**Calculated density and mean nearest-neighbour distance for crystals of space group Fd-3m**

The table below lists density and mean nearest-neighbour distance for 14 crystals of space group Fd-3m, calculated with r2SCAN+rVV10 in VASP 6.6.1. Unlike the other columns, the mean atomic mass is taken from the formula rather than calculated.

```
crystal   density (g/cm³)  mean nearest-neighbour distance (Å)  mean atomic mass (u)
P2O3                  2.3                                1.652                    22
Y2Ti2O7               5.0                                2.019                    35
LiZn                  4.3                                2.634                    36
RbOs2C6               5.3                                2.187                    60
SnS2                  4.4                                2.569                    61
RbOs2O6               7.2                                2.046                    62
ZnCu                  8.6                                2.525                    64
KOs2S6                4.8                                2.451                    68
CrSe2                 5.6                                2.489                    70
RbOs2S6               5.1                                2.458                    73
ZnAg                  9.3                                2.723                    87
ZnCd                  8.1                                2.870                    89
Bi2O3                 8.9                                2.129                    93
RbOs2Se6              6.4                                2.585                   104
```

The highest density in the table belongs to ZnAg (9.3 g/cm³), the lowest to P2O3 (2.3 g/cm³). There is a tendency for mean atomic mass and density to go up together, with some exceptions. Compare RbOs2S6 and RbOs2O6: mean atomic mass 73 u and 62 u, density 5.1 g/cm³ and 7.2 g/cm³. Here the crystal with the higher mean atomic mass has the lower density, against the trend. One might expect RbOs2S6 to be denser than RbOs2O6, given its heavier atoms. It is less dense because its atoms take up more room: 23.8 Å³ per atom versus 14.4 Å³. With density being mean atomic mass over volume per atom, that is the full explanation. Comparing KOs2S6 with RbOs2C6 gives one more exception. The density of KOs2S6 is lower than that of RbOs2C6 (4.8 g/cm³ and 5.3 g/cm³), even though KOs2S6 has the higher mean atomic mass (68 u and 60 u). Density is mean atomic mass divided by volume per atom. The atoms of KOs2S6 are heavier than those of RbOs2C6, but they also occupy 23.3 Å³ each compared with 18.8 Å³. The larger volume per atom is therefore what makes KOs2S6 the less dense crystal.